# Work function and density of states near the Fermi level of films that contain boron

The following table gives calculated values of work function and density of states near the Fermi level for 8 films that contain boron. All values were obtained with HSE06 in the unnamed plane-wave code. The crystal structures had been relaxed beforehand with r2SCAN.

| crystal | crystal structure | film | work function (eV) | DOS within 0.2 eV of the Fermi level (states/eV per atom) |
|---|---|---|---|---|
| WB3(10-10) | R-3m | 4.5 Å | 5.40 | 0.263 |
| VB2(10-11) | P6/mmm | 15.6 Å | 4.56 | 0.265 |
| TiB2(10-11) | P6/mmm | 10.1 Å | 4.55 | 0.222 |
| AlB2(10-11) | P6/mmm | 6.1 Å | 4.52 | 0.201 |
| ZrCoBC(100) | P4/nmm | 10.1 Å | 4.32 | 0.256 |
| HfB2(10-11) | P6/mmm | 14.9 Å | 4.31 | 0.143 |
| ZrB2(10-11) | P6/mmm | 8.6 Å | 4.22 | 0.164 |
| MgB2(10-11) | P6/mmm | 10.6 Å | 3.42 | 0.187 |

Within this set, the highest density of states near the Fermi level belongs to VB2(10-11) (0.265 states/eV per atom), while the lowest density of states near the Fermi level is found for HfB2(10-11) (0.143 states/eV per atom). In general, the work function increases with the density of states near the Fermi level, although the correspondence is not strict. One departure concerns MgB2(10-11) and HfB2(10-11). With a density of states near the Fermi level of 0.187 states/eV per atom, MgB2(10-11) exceeds HfB2(10-11) (0.143 states/eV per atom), while its work function, at 3.42 eV, is smaller than that of HfB2(10-11), at 4.31 eV.